**Table of distance to the site's neighbours and change in volume per atom for silicon-doped crystals**

The distance to the site's neighbours and change in volume per atom in this table rest on calculations with PET-OMat-S in UPET 0.3.1 and cover 14 silicon-doped crystals.

```
crystal,crystal structure,defect,mean distance to neighbours (Å),change in volume (%)
Sc3InN4,I4/mmm,"Si-doped, cell of 32 atoms",2.10,-2.423
GaIn2Sb3,P3m1,"Si-doped, cell of 24 atoms",2.67,-1.728
YSb,rock salt,"Si-doped, cell of 32 atoms",2.98,-1.000
Ga3AlN4,P-43m,"Si-doped, cell of 32 atoms",1.80,-0.922
ScAl2GaO6,R3,"Si-doped, cell of 40 atoms",1.85,-0.899
CuGe2As3,Cc,"Si-doped, cell of 36 atoms",2.43,-0.657
Al3Rh,Cu3Au type,"Si-doped, cell of 32 atoms",2.73,-0.371
LaAl2Ge2,P-3m1,"Si-doped, cell of 30 atoms",2.53,-0.357
GaAlAs2,P2/m,"Si-doped, cell of 32 atoms",2.42,-0.327
Al3NiPt,Cm,"Si-doped, −0.5% biaxial strain in the (11-20) plane, cell of 30 atoms",2.75,-0.194
AlGa5As6,P3m1,"Si-doped, cell of 48 atoms",2.44,-0.102
AlGaAsP,Pm,"Si-doped, cell of 48 atoms",2.40,0.514
CaF2,fluorite,"Si-doped, cell of 24 atoms",2.47,2.342
YSc2InN4,I-4m2,"Si-doped, cell of 32 atoms",2.56,5.125
```

At 2.98 Å, the distance to the site's neighbours of Si-doped YSb is the largest in the table. The smallest distance to the site's neighbours belongs to Si-doped Ga3AlN4, with 1.80 Å. The table reveals no clear link between the change in volume per atom and the distance to the site's neighbours. The 3 crystals that contain nitrogen have a mean distance to the site's neighbours of 2.15 Å, the others a mean of 2.52 Å.